# Density of states near the Fermi level and mean nearest-neighbour distance of films with (10-10) faces that contain tantalum

For 7 films with (10-10) faces that contain tantalum, the density of states near the Fermi level and mean nearest-neighbour distance were calculated with PBE using Quantum ESPRESSO 7.5, and the results are collected in the table below.

```
crystal            crystal structure                     film  DOS within 0.2 eV of the Fermi level (states/eV per atom)  mean nearest-neighbour distance (Å)
TaNbN2(10-10)                  P-3m1                    5.1 Å                                                       0.63                               2.1171
TaNb2N3(10-10)                 P-62m                   13.4 Å                                                       0.37                               2.1471
Ti3Ta(10-10)                       –  11 Å, Ta at the surface                                                       1.29                               2.6253
Ta3Mo3P2N4(10-10)                  –    8 Å, P at the surface                                                       0.59                               2.2014
Ti4Ta(10-10)                       –  13 Å, Ta at the surface                                                       1.42                               2.8102
HfTaC2(10-10)                   R-3m                    3.7 Å                                                       0.34                               2.1281
TaN(10-10)                     P-62m                   12.1 Å                                                       0.35                               2.0896
```

- The highest density of states near the Fermi level in the table belongs to Ti4Ta(10-10) (1.42 states/eV per atom). The lowest density of states near the Fermi level belongs to HfTaC2(10-10) (0.34 states/eV per atom).
- There is a general tendency for the mean nearest-neighbour distance to be larger where the density of states near the Fermi level is higher, although the pattern is not strict.
- TaNbN2(10-10) and TaNb2N3(10-10) illustrate an exception: the density of states near the Fermi level of TaNbN2(10-10) (0.63 states/eV per atom) is higher than that of TaNb2N3(10-10) (0.37 states/eV per atom), but the mean nearest-neighbour distance of TaNbN2(10-10) (2.1171 Å) is smaller than that of TaNb2N3(10-10) (2.1471 Å).
- Among the crystals that contain nitrogen, 4 in all, the mean density of states near the Fermi level comes to 0.48 states/eV per atom, whereas the other entries give a mean of 1.02 states/eV per atom.